Table of ionisation energy, minimum direct gap and electron affinity for a set of films with (11-20) faces

For 9 films with (11-20) faces, the ionisation energy, minimum direct gap and electron affinity have been calculated with vdW-DF, using SIESTA. The results are collected in the table below. Structural relaxation had been carried out in advance with PBEsol, and the resulting geometries were used as given.

\begin{tabular}{lrrrrr}
\hline
crystal & crystal structure & film & ionisation energy (eV) & minimum direct gap (eV) & electron affinity (eV) \\
\hline
NaInSe2(11-20) & R-3m & 4.0 Å & 5.7 & 2.36 & 3.298 \\
AlGaO3(11-20) & R3c & 9.8 Å & 7.2 & 2.33 & 4.856 \\
GaAlN2(11-20) & P3m1 & 7.9 Å & 5.7 & 2.27 & 3.454 \\
AlInO3(11-20) & R3c & 7.7 Å & 6.7 & 1.87 & 4.790 \\
Na3LiS4(11-20) & P-6m2 & 10.8 Å & 4.1 & 1.29 & 2.864 \\
B2PN(11-20) & R3m & 8.7 Å & 5.0 & 1.19 & 4.550 \\
K4PdPt(11-20) & R-3m & 5.4 Å & 2.2 & 1.15 & 1.135 \\
AlGaSbP(11-20) & – & 8 Å, Sb at the surface & 4.1 & 0.60 & 3.876 \\
AlGaPN(11-20) & – & 8 Å, N at the surface & 5.0 & 0.22 & 4.745 \\
\hline
\end{tabular}

Crystals with a larger electron affinity tend to have a higher ionisation energy as well, although the relation is not strict. One departure from the trend concerns B2PN(11-20) and NaInSe2(11-20). With an electron affinity of 4.550 eV, B2PN(11-20) lies above NaInSe2(11-20) at 3.298 eV, but its ionisation energy, 5.0 eV, is lower than that of NaInSe2(11-20), 5.7 eV. The electron affinity ranges from 1.135 eV for K4PdPt(11-20) to 4.856 eV for AlGaO3(11-20).